The following table gives calculated values for 11 crystals that contain oxygen: the band gaps, obtained with PBE in SIESTA. The crystal structures were relaxed beforehand with r2SCAN. Of the listed quantities, the mean atomic mass is the one that does not depend on the calculations, since the formula determines it.

```
crystal     structure  mean atomic mass (u)  band gap (eV)
Zr2HfGeO8        Amm2                 46.80           2.60
TaPb2BiO6      P4/mmm                 90.03           0.00
TaInO4         Cmc2_1                 59.96           2.32
Mg5ZnO6          Amm2                 23.57           2.29
GeO2           rutile                 34.88           1.53
Ta2Bi3N3O4      I-4m2                 91.24           0.00
ZnCu5O6          Amm2                 39.93           0.00
TiRu2WO8         P2/m                 46.82           0.00
Mg4HfSnO8        C2/m                 37.32           3.07
WSi2GeO8         Pmmm                 36.72           0.00
HfGeO4          P-6m2                 52.52           4.64
```

Compare TaInO4 and Mg5ZnO6. With a band gap of 2.32 eV and 2.29 eV, they are almost alike in this respect, yet the mean atomic mass is 59.96 u for TaInO4 and 23.57 u for Mg5ZnO6. The mean atomic mass does not rise or fall with the band gap in any consistent manner here. A mean band gap of 3.44 eV is found for the 3 crystals that contain hafnium, against 0.77 eV for the remaining ones.

The band gaps here come from PBE, which usually gives values below the measured ones.